Calculated density of states near the Fermi level and maximum atomic spin moment of point defects in crystals that contain manganese

Calculated values of density of states near the Fermi level and maximum atomic spin moment for 17 point defects in crystals that contain manganese follow. Method: PBE. Program: VASP 6.6.1. The structures used here are those relaxed with PBEsol.

| crystal | crystal structure | defect | DOS within 0.4 eV of the Fermi level (states/eV per atom) | max. spin moment of an atom (μB) |
|---|---|---|---|---|
| MnNi9Pt2 | Cmmm | Pt vacancy, cell of 23 atoms | 1.335 | 3.30 |
| TaMn2 | P6_3/mmc | Mg-doped, cell of 36 atoms | 1.289 | 0.87 |
| Mn3Sn | P6_3/mmc | Sb-doped, cell of 24 atoms | 0.983 | 1.68 |
| MnSb | NiAs type | Ni-doped, cell of 32 atoms | 0.796 | 2.86 |
| MnFe2Co | P4mm | 25% Ti | 0.796 | 2.57 |
| MnTe2 | Pa-3 | Bi-doped, cell of 24 atoms | 0.787 | 3.31 |
| MnAlNi2 | Heusler | 12.5% Cr | 0.721 | 3.27 |
| MnInNi2 | Heusler | In vacancy, cell of 31 atoms | 0.703 | 3.65 |
| MnNiP | P-62m | As-doped, cell of 27 atoms | 0.637 | 2.37 |
| MnCoGe2 | P6/mmm | Ir-doped, cell of 36 atoms | 0.628 | 1.95 |
| MnNi2Sb | Heusler | Sn-doped, cell of 32 atoms | 0.571 | 3.50 |
| MnCoP | Pnma | 25% S | 0.532 | 2.65 |
| Mn2PtRuP2 | Pmn2_1 | 25% Co | 0.498 | 3.07 |
| MnO2 | rutile | Mn vacancy, cell of 23 atoms | 0.469 | 2.28 |
| MnBe2Co | Heusler | Ru-doped, cell of 32 atoms | 0.464 | 2.72 |
| MnTe | NiAs type | Cd-doped, cell of 36 atoms | 0.406 | 3.91 |
| MnB2 | P6/mmm | H interstitial, cell of 25 atoms | 0.302 | 2.22 |

The Pt vacancy in MnNi9Pt2 has the highest density of states near the Fermi level in the table (1.335 states/eV per atom), the H interstitial in MnB2 the lowest density of states near the Fermi level (0.302 states/eV per atom). In this table, the maximum atomic spin moment does not follow the density of states near the Fermi level in any clear way.